## Shear modulus, density and Poisson's ratio across crystals of space group Fm-3m

We ran PET-OMAD-S calculations in UPET 0.3.1 on 13 crystals of space group Fm-3m, and the table shows the resulting shear modulus, density and Poisson's ratio.

```
crystal	shear modulus (GPa)	density (g/cm³)	Poisson's ratio
KNa3	2	1.03	0.371
WMo3	99	12.69	0.336
La6AlInN2	31	6.35	0.297
Ba3Li	3	3.65	0.297
Ba2RuH6	20	5.04	0.295
Rb2SnI6	6	4.65	0.295
Na3Sb	11	3.06	0.284
BaSr3	6	3.14	0.247
Ba2HfTiO6	103	7.40	0.240
Sc6InSnB2	60	4.43	0.198
Sr6SnPbO2	36	5.52	0.187
Sc6InSnC2	86	4.83	0.170
Sr6BiPN2	43	5.01	0.125
```

Crystals with a higher shear modulus mostly have a higher density as well, although the trend is not strict. Sc6InSnB2 and Ba2RuH6 break the pattern: Sc6InSnB2 has the higher shear modulus of the two (60 GPa versus 20 GPa), and still its density (4.43 g/cm³) is lower than that of Ba2RuH6 (5.04 g/cm³). WMo3 shows the highest density in this set, 12.69 g/cm³, and KNa3 the lowest, 1.03 g/cm³.

Calculations of this kind do not tell us whether all of these crystals can actually be made, and some of them exist only on paper.